**Density and volume per atom across crystals of space group C2/m that contain carbon**

Here are 9 crystals of space group C2/m that contain carbon. We calculated their density and volume per atom with PBE, using VASP 6.6.1. One column doesn't come from the calculations: the mean atomic mass. You get that from the formula.

| crystal | mean atomic mass (u) | density (g/cm³) | volume per atom (Å³) |
|---|---|---|---|
| Ti6CN5 | 31 | 5.276 | 9.685 |
| TaNb2CN2 | 68 | 10.264 | 10.969 |
| HfTi2C3 | 52 | 7.798 | 11.012 |
| HfTiC2 | 63 | 9.092 | 11.432 |
| ZrHf2CrC4 | 69 | 9.666 | 11.773 |
| ZrHf2WC4 | 85 | 11.766 | 11.998 |
| ZrHf2MoC4 | 74 | 10.228 | 12.018 |
| ZrHf2CN2 | 81 | 11.137 | 12.132 |
| Si3PbC | 61 | 5.303 | 19.004 |

- Now compare the density with the mean atomic mass. A higher density mostly comes with a higher mean atomic mass.
- The trend isn't perfect. Compare TaNb2CN2 with ZrHf2CrC4. Density: 10.264 g/cm³ and 9.666 g/cm³. Mean atomic mass: 68 u and 69 u. So TaNb2CN2 has the higher density, but its mean atomic mass is lower.
- Why is ZrHf2CrC4 less dense than TaNb2CN2? Its atoms are heavier, after all. The answer is space. Each atom in ZrHf2CrC4 takes 11.773 Å³, against 10.969 Å³ in TaNb2CN2. Density is mean atomic mass over volume per atom. So the extra room wins.
- Now group them. Crystals that contain zirconium: 4 of them, mean density 10.699 g/cm³. All the others: mean density 7.547 g/cm³.

With PBE, volumes are usually slightly too large. That makes the densities slightly too low.